# Calculated distance to the site's neighbours and change in volume per atom of indium-doped crystals

This section collects distance to the site's neighbours and change in volume per atom for 14 indium-doped crystals. The values are results of PBEsol calculations carried out with the unnamed code.

| crystal | crystal structure | defect | mean distance to neighbours (Å) | change in volume (%) |
|---|---|---|---|---|
| NbN | NiAs type | In-doped, cell of 36 atoms | 2.3058 | 1.20 |
| Ag | fcc | In-doped, cell of 27 atoms | 2.8935 | 1.10 |
| SrSnO3 | Pnma | In-doped, cell of 40 atoms | 2.1391 | 1.03 |
| Pb2TeSe | C2/m | In-doped, cell of 36 atoms | 3.0762 | -0.81 |
| Zr3SiGe2N8 | Imm2 | In-doped, cell of 28 atoms | 2.2448 | 0.70 |
| Ta5Si3 | I4/mcm | In-doped, cell of 32 atoms | 2.8416 | 1.59 |
| Cu | fcc | In-doped, cell of 27 atoms | 2.6028 | 3.04 |
| EuZn2Sb2 | P-3m1 | In-doped, −2% biaxial strain in the (0001) plane, cell of 30 atoms | 2.8200 | 0.61 |
| AlNi | CsCl type | In-doped, cell of 32 atoms | 2.6628 | 3.60 |
| Al | I4/mmm | In-doped, cell of 36 atoms | 2.9213 | 1.65 |
| Au | fcc | In-doped, cell of 27 atoms | 2.8982 | 0.83 |
| CoSi2 | fluorite | In-doped, cell of 48 atoms | 2.6162 | 3.16 |
| Sc2AlGaN4 | I-4 | In-doped, cell of 32 atoms | 2.1404 | 2.36 |
| NiSi2 | fluorite | In-doped, cell of 48 atoms | 2.6232 | 3.93 |

In this table, the change in volume per atom and the distance to the site's neighbours show no clear relation to each other. The change in volume per atom ranges from -0.81 % for In-doped Pb2TeSe to 3.93 % for In-doped NiSi2.